Films that contain lanthanum, surface energy, density of states near the Fermi level and mean nearest-neighbour distance

Calculated surface energy, density of states near the Fermi level and mean nearest-neighbour distance for 15 films that contain lanthanum (PBEsol, Quantum ESPRESSO).

```
crystal          crystal structure    film  surface energy (J/m²)  DOS within 0.2 eV of the Fermi level (states/eV per atom)  mean nearest-neighbour distance (Å)
LaRh2B2C(100)               I4/mmm   3.9 Å                  1.982                                                        0.4                                 1.85
LaRu2P2(101)                I4/mmm   7.5 Å                  1.760                                                        0.8                                 2.45
LaIr2Si2(100)               P4/nmm   8.4 Å                  1.720                                                        0.5                                 2.53
LaNi2SiGe(110)                I4mm   6.2 Å                  1.554                                                        0.6                                 2.41
LaO(110)                 rock salt   5.4 Å                  1.510                                                        0.8                                 2.46
LaNiPtSi2(100)                I4mm   8.3 Å                  1.480                                                        0.6                                 2.48
LaAl4Co(001)                  Pmma   6.9 Å                  1.303                                                        0.9                                 2.55
LaInPt(10-10)                P-62m  19.8 Å                  1.235                                                        0.8                                 2.89
La2InNi2(100)               P4/mbm   7.5 Å                  1.196                                                        0.7                                 2.58
LaSe(110)                rock salt   8.5 Å                  1.001                                                        0.6                                 2.95
LaC2(001)                   I4/mmm   9.8 Å                  0.927                                                        0.4                                 1.71
LaAu2(10-11)                P6/mmm   8.1 Å                  0.838                                                        0.8                                 2.84
La2HgSi2Pb(010)               Imm2   6.8 Å                  0.836                                                        0.7                                 2.77
LaPd2Sb2(100)               P4/nmm   4.6 Å                  0.803                                                        0.6                                 2.71
LaTe(001)                rock salt  12.8 Å                  0.470                                                        0.7                                 3.15
```

Range of mean nearest-neighbour distance: from 1.71 Å for LaC2(001) up to 3.15 Å for LaTe(001). Most crystals with a larger mean nearest-neighbour distance have a lower surface energy, but the trend is not strict. Against the trend, LaIr2Si2(100) has a surface energy of 1.720 J/m², higher than the 0.927 J/m² of LaC2(001), even though its mean nearest-neighbour distance of 2.53 Å is larger than the 1.71 Å of LaC2(001). LaSe(110) and LaPd2Sb2(100) also go against the trend. LaSe(110) has the larger mean nearest-neighbour distance (2.95 Å against 2.71 Å), yet its surface energy is higher (1.001 J/m² against 0.803 J/m²).